Table of density of states near the Fermi level and mean nearest-neighbour distance for films with (010) faces

For 8 films with (010) faces, the density of states near the Fermi level and mean nearest-neighbour distance were calculated with r2SCAN, using VASP 6.6.1, and the results are collected in the following table.

```
crystal,crystal structure,film,DOS within 0.2 eV of the Fermi level (states/eV per atom),mean nearest-neighbour distance (Å)
Na6ZnGe2(010),C2/m,10.4 Å,0.198,2.76
MoP2(010),Cmc2_1,11.1 Å,0.220,2.26
Ta2NbCN2(010),Amm2,18.3 Å,0.324,2.07
Nb3CN2(010),Amm2,13.7 Å,0.405,2.06
HfTiC(010),Cmmm,7.6 Å,0.787,2.17
HfTi2CN2(010),Imm2,6.5 Å,0.359,2.11
NiPtSi2(010),Pmc2_1,11.6 Å,0.481,2.31
TaNbC2(010),C2/m,6.3 Å,0.379,2.11
```

Knowing the density of states near the Fermi level of a crystal in this table does not allow a reliable estimate of its mean nearest-neighbour distance. Of the crystals listed, HfTiC(010) has the highest density of states near the Fermi level, 0.787 states/eV per atom, and Na6ZnGe2(010) the lowest, 0.198 states/eV per atom.